Calculated volume per atom, band gap, formation energy and density of crystals that contain scandium

Below are volume per atom, band gap, formation energy and density of 11 crystals that contain scandium, all computed with vdW-DF using SIESTA 5.4.2.

```
crystal            volume per atom (Å³)  band gap (eV)  formation energy (eV/atom)  density (g/cm³)
LaScO3 (I4/mcm)                   13.85            3.4                       −3.77             5.56
ScAl3O6 (R3)                       9.73            5.0                       −3.28             3.79
NaScO2 (I4_1/amd)                 11.96            3.5                       −3.04             3.47
ScAl2InO6 (Imm2)                  10.35            2.2                       −2.87             4.97
ScTaPb2O6 (Amm2)                  14.67            2.9                       −2.57             8.33
ScNbPb2O6 (Amm2)                  14.86            2.8                       −2.50             7.24
ScN (rock salt)                   11.83            0.1                       −2.22             4.14
Sc4In3N7 (R3m)                    12.65            0.9                       −1.16             5.84
ScHf5 (P-62m)                     23.01            0.0                       −0.02            11.28
ScTi5 (P-62m)                     18.75            0.0                        0.02             4.20
ScTa5 (P-62m)                     19.61            0.0                        0.28            13.40
```

A larger band gap mostly goes with a lower formation energy. This does not hold for ScAl3O6 and LaScO3. Although ScAl3O6 has the larger band gap (5.0 eV against 3.4 eV), its formation energy of −3.28 eV/atom is higher than the −3.77 eV/atom of LaScO3.